The table below lists the effective electron mass and volume per atom of 10 crystals of space group Cm, all calculated with r2SCAN in VASP.

\begin{tabular}{lrr}
\hline
crystal & electron mass (mₑ) & volume per atom (Å³) \\
\hline
HfGa2MoO8 & 2.151 & 12.6 \\
CaZrO3 & 1.214 & 13.1 \\
YScC3N6 & 0.927 & 11.9 \\
Sc2AlGaSe6 & 0.333 & 23.6 \\
YAl4InN6 & 0.311 & 12.1 \\
Al5GaP4N2 & 0.222 & 16.6 \\
Al2GaInSbAsP2 & 0.181 & 24.3 \\
Mg2ZnCd2HgO6 & 0.178 & 14.0 \\
Mg3Zn2Cd4Se9 & 0.138 & 26.5 \\
Zn3Cd5Se4S4 & 0.134 & 24.8 \\
\hline
\end{tabular}

A larger volume per atom mostly goes together with a smaller effective electron mass in this table, although some crystals depart from this. Exceptions exist, and HfGa2MoO8 and YScC3N6 provide one. Although HfGa2MoO8 has the larger volume per atom of the two, 12.6 Å³ against 11.9 Å³, its effective electron mass of 2.151 mₑ is larger than that of YScC3N6, 0.927 mₑ. The largest volume per atom in the table belongs to Mg3Zn2Cd4Se9 (26.5 Å³), the smallest to YScC3N6 (11.9 Å³).

It should be kept in mind that such calculations say nothing about whether each of these crystals can actually be made. Some of them exist only on paper.